## Elastic constant C12, band gap and basal-plane thermal expansion coefficient at 300 K for crystals of space group P6_3/mmc

The table below lists the elastic constant C12, band gap and basal-plane thermal expansion coefficient at 300 K of 7 crystals of space group P6_3/mmc, calculated with PBEsol in VASP 6.6.1.

| crystal | C12 (GPa) | band gap (eV) | basal-plane thermal expansion coefficient at 300 K (×10⁻⁶/K) |
|---|---|---|---|
| ReB2 | 173 | 0.000 | 4 |
| KAuTe | 50 | 0.000 | 9 |
| GaAgO2 | 90 | 0.697 | 10 |
| BaAgBi | 36 | 0.000 | 15 |
| BaLiAs | 17 | 0.796 | 20 |
| Ca | 15 | 0.000 | 20 |
| Li3Sb | 16 | 0.391 | 21 |

Across the table, elastic constant C12 and basal-plane thermal expansion coefficient at 300 K tend to move in opposite directions: where the elastic constant C12 is higher, the basal-plane thermal expansion coefficient at 300 K is mostly smaller. Compared with KAuTe, GaAgO2 has the higher elastic constant C12 (90 GPa against 50 GPa), but its basal-plane thermal expansion coefficient at 300 K, 10 ×10⁻⁶/K, is larger than the 9 ×10⁻⁶/K of KAuTe. Among these crystals, the largest basal-plane thermal expansion coefficient at 300 K belongs to Li3Sb, at 21 ×10⁻⁶/K, and the smallest to ReB2, at 4 ×10⁻⁶/K.